## Films that contain silicon and their surface energy, mean nearest-neighbour distance and work function

Listed here are 7 films that contain silicon with their surface energy, mean nearest-neighbour distance and work function, each obtained from an LDA calculation in CP2K.

```
crystal,crystal structure,film,surface energy (J/m²),mean nearest-neighbour distance (Å),work function (eV)
Si2Sn(110),I4_1/amd,8.7 Å,1.17,2.4633,4.8
ZrSiGe(110),F222,4.4 Å,1.74,2.5212,4.1
CoSi2(11-20),CdI2 type,5.6 Å,1.77,2.2043,4.9
TiSi(100),Cmmm,10.9 Å,1.93,2.5824,4.1
ZrTiSi2(010),P2_1/m,3.7 Å,2.22,2.4992,4.3
CoSi(001),P2_13,4.4 Å,2.32,2.2441,4.9
TiNiSi(110),half-Heusler,5.9 Å,2.84,2.2927,4.3
```

At 2.5824 Å, the mean nearest-neighbour distance of TiSi(100) is the largest in the set, while CoSi2(11-20) comes lowest with 2.2043 Å. In general, the work function is smaller where the mean nearest-neighbour distance is larger, with some exceptions. For Si2Sn(110) and TiNiSi(110), things go the other way: Si2Sn(110) leads in mean nearest-neighbour distance with 2.4633 Å against 2.2927 Å, but its work function is larger, at 4.8 eV compared with 4.3 eV.